Formation energy and Fermi velocity of crystals that contain oxygen

Calculated values of the formation energy and Fermi velocity for 17 crystals that contain oxygen are summarized below. The calculations used PBEsol as implemented in ABINIT 10.8.3.

\begin{tabular}{lrr}
\hline
crystal & formation energy (eV/atom) & mean Fermi velocity (×10⁵ m/s) \\
\hline
ZnCuO2 (R-3m) & -0.844 & 2.35 \\
LiInO (P4/mmm) & -1.147 & 7.86 \\
MgCuO2 (R-3m) & -1.516 & 1.33 \\
GaCuSO (P3m1) & -0.736 & 3.81 \\
LiO (rock salt) & -0.938 & 2.53 \\
ScNbO2 (R-3m) & -2.326 & 5.75 \\
GaCuTeO (P3m1) & -0.415 & 4.31 \\
GaCuSeO (R3m) & -0.596 & 3.03 \\
NaInO (P4/mmm) & -0.929 & 5.94 \\
LiO (zinc blende) & -0.702 & 1.67 \\
InAuO (P4/mmm) & 0.041 & 6.35 \\
InAgO (P4/mmm) & -0.229 & 6.40 \\
NbBiO2 (R-3m) & -1.576 & 3.44 \\
TcO2 (fluorite) & -1.232 & 1.80 \\
LiMoO2 (R-3m) & -1.950 & 7.46 \\
MgCuO2 (P-6m2) & -1.603 & 2.92 \\
ZnCuO2 (P3m1) & -0.916 & 2.13 \\
\hline
\end{tabular}

The values of the Fermi velocity span a range between MgCuO2 (R-3m), at 1.33 ×10⁵ m/s, and LiInO, at 7.86 ×10⁵ m/s. The data give no clear sign that the Fermi velocity depends on the formation energy. A similar formation energy does not imply a similar Fermi velocity, as NaInO and ZnCuO2 (P3m1) show: -0.929 eV/atom and -0.916 eV/atom in formation energy, but 5.94 ×10⁵ m/s and 2.13 ×10⁵ m/s in Fermi velocity. Taking only the 4 crystals that contain indium, the mean Fermi velocity comes to 6.64 ×10⁵ m/s. Over all other entries it is 3.27 ×10⁵ m/s.